# Computed volume per atom and Debye temperature of selected crystals of space group Cmmm that contain oxygen

The volume per atom and Debye temperature given here for 14 crystals of space group Cmmm that contain oxygen are calculated values (PET-OMat-S, UPET 0.3.1). Unlike the other columns, the mean atomic mass was derived from the formula.

| crystal | volume per atom (Å³) | elastic Debye temperature (K) | mean atomic mass (u) |
|---|---|---|---|
| Ta3RuO8 | 11.79 | 466.03 | 64.3 |
| MoSeO4 | 11.98 | 493.15 | 39.8 |
| InMoO4 | 12.47 | 508.65 | 45.8 |
| GeTeO4 | 12.28 | 508.82 | 44.0 |
| TaCrO4 | 11.29 | 523.55 | 49.5 |
| MnSnO4 | 11.19 | 534.64 | 39.6 |
| ZrHf2VO8 | 12.20 | 535.10 | 52.3 |
| TaNb3O8 | 12.23 | 550.54 | 49.0 |
| Nb3VO8 | 12.08 | 565.15 | 38.1 |
| TiSnO4 | 11.67 | 602.07 | 38.4 |
| TaV4RuO12 | 10.80 | 614.94 | 37.7 |
| TaV4FeO12 | 10.70 | 649.75 | 35.1 |
| TaV4CrO12 | 10.66 | 657.76 | 34.9 |
| VMnO4 | 10.04 | 685.87 | 28.3 |

- With 685.87 K, the Debye temperature of VMnO4 is the highest in the set. With 466.03 K, that of Ta3RuO8 is the lowest.
- With some exceptions, the crystals with a higher Debye temperature are those with a lower mean atomic mass.
- Although the Debye temperature of ZrHf2VO8 (535.10 K) is higher than that of MoSeO4 (493.15 K), the mean atomic mass of ZrHf2VO8 (52.3 u) is higher than that of MoSeO4 (39.8 u).
- Grouping the table by whether the crystals contain vanadium gives a mean Debye temperature of 618.10 K for those 6 crystals and 523.43 K for the others.